# Calculated volumes per atom for crystals of space group P6/mmm

For 7 crystals of space group P6/mmm, the table gives volumes per atom. Everything in it was computed with PBE+D3(BJ) in Quantum ESPRESSO. The mean atomic mass is taken from the formula, not from any of the calculations.

| crystal | mean atomic mass (u) | volume per atom (Å³) |
|---|---|---|
| LiC12 | 12 | 8.52 |
| CaCu5 | 60 | 14.36 |
| LiGa2 | 49 | 16.26 |
| CaZn5 | 61 | 16.69 |
| Ag2Hg | 139 | 18.54 |
| CaGa2 | 60 | 21.11 |
| La2O3 | 65 | 22.80 |

At the top end for volume per atom is La2O3 with 22.80 Å³. At the bottom is LiC12 with 8.52 Å³. There is a general tendency for the mean atomic mass to be higher where the volume per atom is larger, with some exceptions. CaGa2 and CaZn5 go against it. The volume per atom of CaGa2 is larger than that of CaZn5 (21.11 Å³ and 16.69 Å³), but the mean atomic mass of CaGa2 is lower: 60 u compared with 61 u.